### Crystals that contain molybdenum compared by minimum direct gaps

For 6 crystals that contain molybdenum, the minimum direct gaps shown below come from calculations with PBEsol, run in SIESTA. The structures themselves come from an earlier relaxation with rev-vdW-DF2. Of all the numbers in the table, only the mean atomic mass is fixed by the formula instead of calculated.

| crystal | mean atomic mass (u) | minimum direct gap (eV) |
|---|---|---|
| WMo3Te6Se2 (P3m1) | 116 | 0.698 |
| MoO3 (Pnma) | 36 | 2.550 |
| MoSe2 (P6_3/mmc) | 85 | 1.425 |
| MoO3 (P2_1/m) | 36 | 2.544 |
| WMoTe4 (P-3m1) | 132 | 0.911 |
| MoTeSe (P-6m2) | 101 | 0.512 |

MoO3 (Pnma) tops the list for minimum direct gap with 2.550 eV, while MoTeSe comes last with 0.512 eV. Where the minimum direct gap is larger, the mean atomic mass is mostly lower.

WMoTe4 and MoTeSe go against this tendency. WMoTe4 has the larger minimum direct gap (0.911 eV against 0.512 eV), yet its mean atomic mass is higher than that of MoTeSe: 132 u compared with 101 u. Split the table in two. The 3 crystals that contain tellurium average 0.707 eV in minimum direct gap, the remainder 2.173 eV.